We look at 10 crystals that contain tellurium. Their elastic constant C33 and shear modulus were calculated with PET-MAD-S 1.6. The code was UPET 0.3.1.

| crystal | C33 (GPa) | shear modulus (GPa) |
|---|---|---|
| Zn5Te2S3 (R3m) | 116 | 29.74 |
| Zn4CdTeSe4 (R3m) | 106 | 24.21 |
| TiRe3Te4S4 (R3m) | 85 | 25.87 |
| Cd3TeSeS (P3m1) | 78 | 15.51 |
| Cd6TeSe3S2 (P3m1) | 78 | 15.49 |
| Ni3Sn2Te2 (R-3m) | 77 | 25.63 |
| Cd5Te2Se2S (R3m) | 74 | 15.31 |
| CsAsTe2 (P4/mbm) | 59 | 7.32 |
| Cd5TeSe4 (I-4m2) | 56 | 15.62 |
| AgInTe2 (I-42d) | 48 | 10.79 |

The highest shear modulus in the table belongs to Zn5Te2S3. The lowest belongs to CsAsTe2. Compare elastic constant C33 and shear modulus. In most cases, the crystal with the higher elastic constant C33 also has the higher shear modulus.

The tendency does not hold for Cd6TeSe3S2 and Cd5TeSe4. The elastic constant C33 is 78 GPa for Cd6TeSe3S2 and 56 GPa for Cd5TeSe4. The shear modulus is 15.49 GPa for Cd6TeSe3S2 and 15.62 GPa for Cd5TeSe4, so lower for Cd6TeSe3S2. Cd6TeSe3S2 and Ni3Sn2Te2 have nearly the same elastic constant C33: 78 GPa and 77 GPa. Their shear modulus differs clearly: 15.49 GPa against 25.63 GPa.